## Calculated mean nearest-neighbour distance, formation energy and effective electron mass of crystals that contain indium

This page collects calculated mean nearest-neighbour distance, formation energy and effective electron mass for 16 crystals that contain indium. The calculations used PBEsol as implemented in VASP.

| crystal | mean nearest-neighbour distance (Å) | formation energy (eV/atom) | electron mass (mₑ) |
|---|---|---|---|
| AlIn3Cu4O8 (P2/m) | 1.899 | -1.3821 | 0.50 |
| Sc2Al3InN6 (Cm) | 2.080 | -1.2450 | 0.55 |
| In2Se3 (P6_1) | 2.589 | -0.4907 | 0.11 |
| Al3InSb2AsP (Cm) | 2.495 | -0.2163 | 0.27 |
| Ga5InAs3P3 (Pm) | 2.391 | -0.3156 | 0.06 |
| Al2In3BN6 (P31m) | 1.817 | -0.4361 | 0.15 |
| Ga3InN4 (Amm2) | 1.968 | -0.4168 | 0.10 |
| ScNb2InO8 (P2) | 1.945 | -2.7711 | 1.81 |
| Zn2Al3InO8 (R-3m) | 1.948 | -2.4049 | 0.30 |
| In4PbI6 (Pbam) | 3.252 | -0.6389 | 0.47 |
| Y2Al3In3N8 (R-3m) | 2.214 | -0.7543 | 0.43 |
| La2Sc8AlInN12 (C2/m) | 2.167 | -1.5813 | 0.36 |
| AlIn2N3 (Imm2) | 1.981 | -0.4822 | 0.09 |
| AlGaInAs3 (Cm) | 2.479 | -0.3053 | 0.04 |
| In2O3 (Pbcn) | 2.146 | -1.6467 | 0.14 |
| Y2ScAlInN5 (Imm2) | 2.236 | -1.2644 | 0.32 |

The effective electron mass and the formation energy tend to move in opposite directions: where the effective electron mass is larger, the formation energy is usually lower. In4PbI6 goes against this tendency. Its effective electron mass is larger than that of In2O3 (0.47 mₑ against 0.14 mₑ), yet its formation energy is higher (-0.6389 eV/atom against -1.6467 eV/atom). At the two ends of the effective electron mass range are ScNb2InO8, with 1.81 mₑ, and AlGaInAs3, with 0.04 mₑ. The 4 crystals that contain scandium have a mean effective electron mass of 0.76 mₑ, the others one of 0.22 mₑ.